The 19 crystals that contain indium in the table were treated with PET-OMat-S in UPET 0.3.1, and their density, maximum zone-centre phonon frequency without LO shift and minimum optical phonon frequency are given as calculated.

| crystal | structure | density (g/cm³) | max. phonon at Γ, no LO shift (cm⁻¹) | min. optical phonon at Γ (cm⁻¹) |
|---|---|---|---|---|
| Li4InH4 | I4/m | 2.54 | 1087.6 | 128.8 |
| YInN2 | P4/mmm | 6.86 | 454.2 | 116.2 |
| Sc2AlIn2N5 | C2/m | 5.98 | 607.9 | 105.2 |
| InCu2Ag | F-43m | 9.11 | 163.6 | 104.1 |
| In2CdO4 | spinel | 6.63 | 562.8 | 81.7 |
| GaInCo6N2 | P4/mmm | 8.60 | 651.1 | 70.3 |
| Li4In2CoCu | R3m | 5.15 | 390.5 | 67.4 |
| ScInC3N6 | Cm | 3.51 | 2105.7 | 66.6 |
| Ga2InSbAs2 | Cm | 5.26 | 240.8 | 54.5 |
| Y6ScInN8 | R-3m | 5.93 | 561.5 | 52.5 |
| InAg6Sn | Pmm2 | 9.25 | 168.4 | 43.5 |
| Al5In2Sb5P2 | Cm | 4.29 | 380.9 | 36.0 |
| Ga3In3Sb2As4 | P3m1 | 5.25 | 234.0 | 26.2 |
| AlIn3Bi2Sb2 | Cm | 5.86 | 280.2 | 19.2 |
| In8Te6SeS | Cmm2 | 5.73 | 279.9 | -30.4 |
| AlInAu2Sb4 | P222 | 8.61 | 228.6 | -33.4 |
| In3B5N8 | C2 | 4.71 | 1219.3 | -50.2 |
| GaInGeSe4 | I-4m2 | 5.61 | 210.3 | -108.8 |
| In2B3P2N3 | Cm | 5.11 | 1016.0 | -381.1 |

- At the top of the minimum optical phonon frequency scale stands Li4InH4 with 128.8 cm⁻¹, at the bottom In2B3P2N3 with -381.1 cm⁻¹.
- Ranked by minimum optical phonon frequency, the crystals show no orderly sequence in maximum zone-centre phonon frequency without LO shift.
- Li4In2CoCu and ScInC3N6 are almost alike in minimum optical phonon frequency, at 67.4 cm⁻¹ and 66.6 cm⁻¹, while their values of maximum zone-centre phonon frequency without LO shift, 390.5 cm⁻¹ and 2105.7 cm⁻¹, are well apart.

In the table of phonon frequencies, a negative value marks an imaginary frequency, which shows that the structure is not stable in this form. Calculations of this kind do not show whether all of these crystals can be made, and some of them exist only on paper.